## Table of minimum direct gap and electron affinity for films that contain indium

The 11 films that contain indium in this table are compared by minimum direct gap and electron affinity. The calculations used HSE06 and were run in VASP 6.6.1. The structures used here come from an earlier relaxation with r2SCAN.

| crystal | crystal structure | film | minimum direct gap (eV) | electron affinity (eV) |
|---|---|---|---|---|
| Al2InSb3(100) | I-4m2 | 6.7 Å | 1.1 | 4.55 |
| Sc4InN5(010) | Immm | 6.8 Å | 1.9 | 2.52 |
| In3SbAsP(010) | Cm | 4.4 Å | 2.2 | 3.28 |
| GaIn2Sb3(100) | Imm2 | 6.8 Å | 1.2 | 4.23 |
| In3SbAs2(100) | I-4m2 | 6.6 Å | 1.3 | 4.25 |
| GaIn4As5(11-20) | R3m | 6.4 Å | 1.3 | 4.31 |
| Al3GaIn2As3P3(010) | Cm | 18.2 Å | 2.1 | 3.86 |
| InSb(110) | zinc blende | 7.0 Å | 1.4 | 4.16 |
| InCdSbS(11-20) | R3m | 11.0 Å | 1.5 | 3.79 |
| YScInN3(010) | Imm2 | 7.0 Å | 2.5 | 2.09 |
| ScInO3(11-20) | P3m1 | 11.8 Å | 3.6 | 2.57 |

Sorted by electron affinity, the crystals fall roughly into the reverse order by minimum direct gap. A larger electron affinity usually comes with a smaller minimum direct gap. In3SbAsP(010) and Sc4InN5(010) run against this tendency. Although the electron affinity of In3SbAsP(010) is larger, 3.28 eV as against 2.52 eV, its minimum direct gap (2.2 eV) is larger than that of Sc4InN5(010) (1.9 eV). The minimum direct gap is largest for ScInO3(11-20) (3.6 eV) and smallest for Al2InSb3(100) (1.1 eV).